For 13 crystals of space group P-1, mean nearest-neighbour distance and band gap were calculated with rev-vdW-DF2 in VASP and are tabulated below.

\begin{tabular}{lrr}
\hline
crystal & mean nearest-neighbour distance (Å) & band gap (eV) \\
\hline
AuO2F6 & 1.77 & 0.000 \\
ReTe2Cl12 & 2.36 & 0.583 \\
CuSiH12N2O6 & 1.09 & 0.593 \\
CuPbH12N2O6 & 1.11 & 0.634 \\
CuGeH12N2O6 & 1.10 & 0.646 \\
CuSnH12N2O6 & 1.11 & 0.699 \\
Hg4Se3S & 2.50 & 0.762 \\
BiSbS4 & 2.42 & 0.775 \\
Sn3Se2S4 & 2.62 & 0.783 \\
NiSb2F12 & 1.93 & 1.427 \\
GePb5O8 & 2.07 & 2.100 \\
Al2InTlBr8 & 2.64 & 2.239 \\
Cd3Br4Cl2 & 2.72 & 2.644 \\
\hline
\end{tabular}

Where the mean nearest-neighbour distance is larger, the band gap is usually larger too. Compared with CuSnH12N2O6, ReTe2Cl12 has a larger mean nearest-neighbour distance (2.36 Å, 1.11 Å) and still a smaller band gap (0.583 eV, 0.699 eV). Compared with CuGeH12N2O6, AuO2F6 too has a larger mean nearest-neighbour distance (1.77 Å to 1.10 Å) and yet a smaller band gap (0.000 eV to 0.646 eV).